### Results for crystals that contain tin: shear modulus and elastic constant C12

Calculations with PET-OMat-S, carried out in UPET, provide the shear modulus and elastic constant C12 of the 10 crystals that contain tin listed below.

```json
[
  {"crystal": "Mn6SnBi (P-6m2)", "shear modulus (GPa)": 79.6, "C12 (GPa)": 55},
  {"crystal": "FeCo2Sn (Heusler)", "shear modulus (GPa)": 45.5, "C12 (GPa)": 142},
  {"crystal": "CdSnSb2 (R3m)", "shear modulus (GPa)": 10.1, "C12 (GPa)": 36},
  {"crystal": "Si3Sn5 (P-43m)", "shear modulus (GPa)": 30.5, "C12 (GPa)": 31},
  {"crystal": "SiSn (zinc blende)", "shear modulus (GPa)": 36.5, "C12 (GPa)": 35},
  {"crystal": "LaYRh6Sn4 (P6/mmm)", "shear modulus (GPa)": 62.0, "C12 (GPa)": 66},
  {"crystal": "TiSn3Se4S4 (R3m)", "shear modulus (GPa)": 22.2, "C12 (GPa)": 23},
  {"crystal": "Si3Sn (P3m1)", "shear modulus (GPa)": 41.1, "C12 (GPa)": 44},
  {"crystal": "LaCeAl2Sn2 (P-6m2)", "shear modulus (GPa)": 32.7, "C12 (GPa)": 48},
  {"crystal": "PbSnS3 (R3m)", "shear modulus (GPa)": 8.8, "C12 (GPa)": 18}
]
```

In general, crystals with a higher elastic constant C12 also have a higher shear modulus, although the relation is not strict. The tendency is not followed by FeCo2Sn and Mn6SnBi. Here FeCo2Sn has the higher elastic constant C12, 142 GPa compared with 55 GPa, while its shear modulus of 45.5 GPa is lower than the value of 79.6 GPa for Mn6SnBi. The highest elastic constant C12 in the table belongs to FeCo2Sn (142 GPa). The lowest belongs to PbSnS3 (18 GPa).